**On the mean nearest-neighbour distances of crystals that contain hafnium**

For 11 crystals that contain hafnium I calculated the mean nearest-neighbour distances with PET-OMat-S, using UPET, and the following table sets out the results. The mean atomic mass in the table is not a result of the calculations. It follows directly from the formula.

```
crystal     structure  mean nearest-neighbour distance (Å)  mean atomic mass (u)
Hf2SnO6            C2                                 1.95                 63.52
Zr3Hf2N5         Immm                                 2.26                 70.07
HfSiC2             Pm                                 1.99                 57.65
HfTi2NiSi4         Pm                                 2.43                 55.66
ZrHfWC          P-6m2                                 2.42                116.39
Hf2Al          I4/mcm                                 2.81                127.99
HfNbO4           R-3m                                 2.19                 55.90
Hf2Ni8AsP3       Amm2                                 2.31                 71.03
HfW            P4/mmm                                 2.82                181.17
HfWO5          Pmc2_1                                 1.87                 63.19
Hf2SiGeO8       I-4m2                                 1.77                 48.81
```

If I compare two crystals from the table, the one with the larger mean nearest-neighbour distance more often than not has the higher mean atomic mass. I would point to HfTi2NiSi4 and Hf2SnO6 as a case that goes against this. Although HfTi2NiSi4 has the larger mean nearest-neighbour distance (2.43 Å, compared with 1.95 Å), its mean atomic mass (55.66 u) is lower than that of Hf2SnO6 (63.52 u).